## Formation energy, density and mean nearest-neighbour distance of crystals that contain hafnium

Calculations with SevenNet-l3i5 in SevenNet 0.13.0 were carried out for 16 crystals that contain hafnium. The table lists the resulting formation energy, density and mean nearest-neighbour distance. The mean atomic mass listed was obtained from the formula of each crystal.

| crystal | formation energy (eV/atom) | mean atomic mass (u) | density (g/cm³) | mean nearest-neighbour distance (Å) |
|---|---|---|---|---|
| Ba3Hf3Al2As2 (P-4m2) | 0.01 | 115 | 5.071 | 2.9164 |
| HfTiCuRu (P4mm) | −0.46 | 98 | 10.119 | 2.6998 |
| ZrHf3Si8 (Cm) | −0.59 | 71 | 7.131 | 2.5718 |
| Hf2CuPt (P4/mmm) | −0.59 | 154 | 14.379 | 2.8308 |
| ScZr3Hf4Si4Ge4 (Cm) | −0.79 | 90 | 8.202 | 2.6465 |
| HfNiIrSi2 (Cccm) | −0.83 | 97 | 10.966 | 2.4170 |
| Sr2HfTiN4 (C2/m) | −1.28 | 57 | 6.843 | 2.3047 |
| HfTi2CN2 (I4mm) | −1.52 | 52 | 8.152 | 2.1304 |
| Zr3HfTi2N6 (P-3m1) | −1.71 | 53 | 7.736 | 2.2165 |
| ZrHfZn2O6 (P4/mmm) | −1.95 | 50 | 5.888 | 2.1615 |
| HfSiSn2O8 (Pmmm) | −2.20 | 48 | 6.826 | 1.9783 |
| ZrHfPb2O6 (R3m) | −2.50 | 78 | 8.656 | 2.1301 |
| Zr2HfGeO8 (Pm) | −2.83 | 47 | 3.888 | 1.9234 |
| SrHfAl2O6 (R32) | −3.00 | 42 | 6.673 | 1.9667 |
| Hf3TiO8 (Amm2) | −3.33 | 59 | 8.952 | 2.0015 |
| SrHfO3 (P4/mbm) | −3.39 | 63 | 7.476 | 2.1985 |

Crystals with a larger mean nearest-neighbour distance generally had a higher formation energy as well. SrHfO3 and HfSiSn2O8 went against this trend. SrHfO3 had the larger mean nearest-neighbour distance of the two (2.1985 Å against 1.9783 Å), yet its formation energy was lower: −3.39 eV/atom against −2.20 eV/atom.